# Table of band gaps for crystals that contain oxygen

This page collects 7 crystals that contain oxygen together with their band gaps, which we calculated with G0W0@PBE using ABINIT. These calculations start from structures that had already been relaxed with LDA. The mean atomic mass is not a result of the calculations but follows directly from the chemical formula.

| crystal | mean atomic mass (u) | band gap (eV) |
|---|---|---|
| LaYO3 (P3m1) | 55.2 | 5.70 |
| BaZrO3 (cubic perovskite) | 55.3 | 4.66 |
| SnSiO4 (Cmmm) | 35.1 | 4.41 |
| HfSiO4 (Cmmm) | 45.1 | 3.91 |
| BaTiO3 (cubic perovskite) | 46.6 | 3.11 |
| CaZnO2 (P3m1) | 34.4 | 3.06 |
| TiSiO4 (Cmmm) | 23.3 | 2.85 |

LaYO3 shows the largest band gap in this set, 5.70 eV, and TiSiO4 the smallest, 2.85 eV. Sorting the table by mean atomic mass shows the band gap mostly rising with it, so crystals with a higher mean atomic mass usually have a larger band gap. One exception to this is BaTiO3, which has a higher mean atomic mass than SnSiO4 (46.6 u against 35.1 u), yet its band gap of 3.11 eV is smaller than the 4.41 eV of SnSiO4.